## A computational survey of mean nearest-neighbour distance and minimum direct gap in crystals that contain gallium

Using VASP at the r2SCAN level, we have calculated the mean nearest-neighbour distance and minimum direct gap of 16 crystals that contain gallium. The results are collected in the table below. These calculations give no indication of whether each crystal can be synthesised, and some of them have so far been proposed only on paper.

| crystal | mean nearest-neighbour distance (Å) | minimum direct gap (eV) |
|---|---|---|
| GaAgSe2 (P-4m2) | 2.49 | 0.3 |
| GaAuS2 (I-42d) | 2.35 | 0.3 |
| AlGa3Sb4 (Amm2) | 2.66 | 0.5 |
| Al2Ga3Sb4As (Imm2) | 2.61 | 0.7 |
| Ga4As3P (Cm) | 2.41 | 1.2 |
| AlGaIn3P5 (R3m) | 2.44 | 1.2 |
| TaGaPt (half-Heusler) | 2.61 | 1.3 |
| NaGaO2 (P6_3/mmc) | 2.04 | 1.9 |
| LiGaC (P6_3/mmc) | 2.20 | 1.9 |
| Sc2GaInN4 (Cm) | 2.20 | 1.9 |
| Al2GaInN4 (Amm2) | 1.93 | 2.1 |
| Al2Ga2InP5 (Cm) | 2.38 | 2.1 |
| GaBN2 (R3m) | 1.65 | 3.8 |
| Al5GaN6 (P3m1) | 1.90 | 4.0 |
| GaSnF5 (Immm) | 1.95 | 4.4 |
| Al2GaB3N6 (P31m) | 1.65 | 4.8 |

On the whole, the data show an inverse tendency, with a smaller minimum direct gap mostly found alongside a larger mean nearest-neighbour distance. Comparing TaGaPt with GaAuS2 illustrates a departure from the trend. With a mean nearest-neighbour distance of 2.61 Å against 2.35 Å, TaGaPt might be expected to follow the pattern, yet its minimum direct gap of 1.3 eV is larger than the 0.3 eV found for GaAuS2. For Al2GaInN4 and GaSnF5, the mean nearest-neighbour distance differs only slightly (1.93 Å versus 1.95 Å), while the minimum direct gap differs clearly (2.1 eV versus 4.4 eV).